# Calculated surface energy, work function and density of states near the Fermi level of films with (11-20) faces that contain carbon

The table below lists the surface energy, work function and density of states near the Fermi level of 13 films with (11-20) faces that contain carbon, all of which I calculated with PBEsol in GPAW.

| crystal | crystal structure | film | surface energy (J/m²) | work function (eV) | DOS within 0.2 eV of the Fermi level (states/eV per atom) |
|---|---|---|---|---|---|
| Si3C(11-20) | R3m | 8.2 Å | 1.0 | 4.7 | 0.292 |
| TaSi2C3(11-20) | P3m1 | 4.7 Å | 2.4 | 4.6 | 0.277 |
| NbGaC2(11-20) | P-3m1 | 5.3 Å | 1.9 | 4.6 | 0.261 |
| Si3Ge4C(11-20) | P3m1 | 9.4 Å | 0.6 | 4.6 | 0.214 |
| Ga3InC3(11-20) | P-6m2 | 8.6 Å | 1.5 | 4.4 | 0.282 |
| VGaC2(11-20) | P3m1 | 5.1 Å | 1.5 | 4.4 | 0.317 |
| TaMoCN(11-20) | P3m1 | 7.3 Å | 3.0 | 3.9 | 0.400 |
| TiNbAlC(11-20) | P-3m1 | 4.6 Å | 2.8 | 3.8 | 0.750 |
| Ti2CN(11-20) | R-3m | 7.5 Å | 3.5 | 3.7 | 0.337 |
| Nb2AlC(11-20) | P6_3/mmc | 6.2 Å | 2.9 | 3.6 | 0.717 |
| HfWC(11-20) | P3m1 | 7.7 Å | 3.2 | 3.6 | 0.699 |
| Ti2InC(11-20) | P6_3/mmc | 7.8 Å | 2.5 | 3.4 | 0.858 |
| ZrTi2C(11-20) | P6_3/mmc | 7.6 Å | 2.5 | 3.3 | 0.952 |

I found the highest density of states near the Fermi level for ZrTi2C(11-20), at 0.952 states/eV per atom, while the lowest belongs to Si3Ge4C(11-20), at 0.214 states/eV per atom. In general I found that a higher density of states near the Fermi level goes together with a smaller work function, but not in every case. An example that breaks the pattern is Si3C(11-20) compared with TaSi2C3(11-20). Its density of states near the Fermi level (0.292 states/eV per atom) is higher than that of TaSi2C3(11-20) (0.277 states/eV per atom), and still its work function (4.7 eV) is larger than the 4.6 eV of TaSi2C3(11-20). TiNbAlC(11-20) and HfWC(11-20) also do not follow the pattern. With 0.750 states/eV per atom, TiNbAlC(11-20) has the higher density of states near the Fermi level of the two (HfWC(11-20) has 0.699 states/eV per atom), but its work function is larger: 3.8 eV for TiNbAlC(11-20) and 3.6 eV for HfWC(11-20). The 4 crystals that contain titanium have a mean density of states near the Fermi level of 0.724 states/eV per atom, while the others have a mean of 0.384 states/eV per atom.